# Mean nearest-neighbour distance and maximum zone-centre phonon frequency without LO shift across crystals that contain silver

The table lists mean nearest-neighbour distance and maximum zone-centre phonon frequency without LO shift for 19 crystals that contain silver. We compute every value with SevenNet-l3i5, running SevenNet.

```
crystal             mean nearest-neighbour distance (Å)  max. phonon at Γ, no LO shift (cm⁻¹)
Y6ZnAg (P-6m2)                                     3.26                                150.30
LiAg2Bi (Heusler)                                  3.00                                202.80
Ag2Au7 (P-31m)                                     2.92                                127.28
Cs2AgPBr6 (P4/mmm)                                 2.88                                247.57
Ag4Sb4Se7S (R3m)                                   2.83                                180.55
AgIr (Cmmm)                                        2.74                                169.54
TiAgRu2 (Heusler)                                  2.71                                221.95
CuAgCl2 (P4/mmm)                                   2.70                                204.09
ZrCrAgSe4 (P2/m)                                   2.65                                254.85
Cu2AgIr (C2/m)                                     2.63                                220.88
Al4CoNiAg2 (I4mm)                                  2.57                                299.72
Al5Cu2Ag2Rh (Cm)                                   2.54                                347.89
TiAgS2 (R3m)                                       2.54                                333.36
AgPbOF (P4/nmm)                                    2.52                                306.23
In3Ag5O4 (Pm)                                      2.14                                430.16
AgAuO2 (R-3m)                                      2.13                                486.65
CsAl2AgO4 (P-6m2)                                  2.10                                642.02
BeAg4O6 (R-3m)                                     2.00                                544.35
Ag3NO4 (P-43n)                                     1.78                                766.17
```

Ag3NO4 has the highest maximum zone-centre phonon frequency without LO shift in the table, 766.17 cm⁻¹, and Ag2Au7 has the lowest, 127.28 cm⁻¹. When the mean nearest-neighbour distance goes up, the maximum zone-centre phonon frequency without LO shift mostly goes down. Cs2AgPBr6 breaks this: its mean nearest-neighbour distance is 2.88 Å against 2.70 Å for CuAgCl2, so it has the larger mean nearest-neighbour distance, yet its maximum zone-centre phonon frequency without LO shift of 247.57 cm⁻¹ is higher than the 204.09 cm⁻¹ of CuAgCl2. The same thing happens with LiAg2Bi and AgIr. Going from AgIr to LiAg2Bi, the mean nearest-neighbour distance rises from 2.74 Å to 3.00 Å, and still the maximum zone-centre phonon frequency without LO shift of LiAg2Bi, at 202.80 cm⁻¹, is higher than the 169.54 cm⁻¹ of AgIr. Group the 6 crystals that contain oxygen together, and their mean maximum zone-centre phonon frequency without LO shift comes to 529.26 cm⁻¹. The rest come to 227.75 cm⁻¹.